The formation energy and volume per atom of crystals of three elements

The table below holds the formation energy and volume per atom of 16 crystals of three elements. All values were calculated with PET-OMat-S+D3(BJ) in UPET.

| crystal | structure | formation energy (eV/atom) | volume per atom (Å³) |
|---|---|---|---|
| ScB6N7 | Fmm2 | −1.133 | 9.16 |
| Sn3Se4S2 | C2/m | −0.430 | 24.77 |
| Hf3Si3N8 | Imm2 | −1.232 | 11.29 |
| LaPS4 | I-4 | −1.165 | 20.65 |
| Cs3LiGe4 | Pnma | −0.278 | 34.35 |
| CsInS3 | P2_1/c | −0.835 | 31.84 |
| Ca3AsCl3 | Pm-3m | −2.210 | 26.52 |
| NiRuSi2 | P2_1 | −0.690 | 11.86 |
| Ga3AsP2 | Imm2 | −0.363 | 21.04 |
| B3PN2 | Imm2 | −0.646 | 7.57 |
| Sc3GaN4 | C2/m | −1.609 | 10.89 |
| BiSb7Te12 | R3m | −0.139 | 32.20 |
| AsSI | Pnma | −0.366 | 26.69 |
| MgB2H8 | P4_2nm | −0.217 | 8.25 |
| SrSiN2 | P2_1/c | −1.378 | 13.58 |
| Ta2Br5Cl3 | Cm | −1.323 | 27.38 |

Of the crystals listed, BiSb7Te12 has the highest formation energy, at −0.139 eV/atom, and Ca3AsCl3 the lowest formation energy, at −2.210 eV/atom. No evident pattern links the formation energy to the volume per atom among these crystals.